**A table of minimum direct gap and electron affinity for films with (11-20) faces**

Listed in the table are the minimum direct gap and electron affinity of 6 films with (11-20) faces, computed with vdW-DF-C09 using the SIESTA code. Keep in mind that a different method, PBEsol, was used to relax the crystal structures before these calculations were done.

```
crystal          crystal structure   film  minimum direct gap (eV)  electron affinity (eV)
LiTaO3(11-20)                  R3c  7.7 Å                     3.05                     4.0
Ga2PN(11-20)                  P3m1  3.5 Å                     2.21                     3.2
MgZn3O4(11-20)                P3m1  4.9 Å                     2.07                     3.8
InBAsP(11-20)                 P3m1  3.7 Å                     1.14                     4.3
ZnSiBiAs(11-20)                R3m  4.2 Å                     0.78                     4.1
Mg3ZnO4(11-20)                R-3m  4.5 Å                     0.67                     3.4
```

There is no obvious tendency connecting minimum direct gap and electron affinity in this table, so one cannot be used to guess the other. The minimum direct gap ranges from 0.67 eV for Mg3ZnO4(11-20) up to 3.05 eV for LiTaO3(11-20).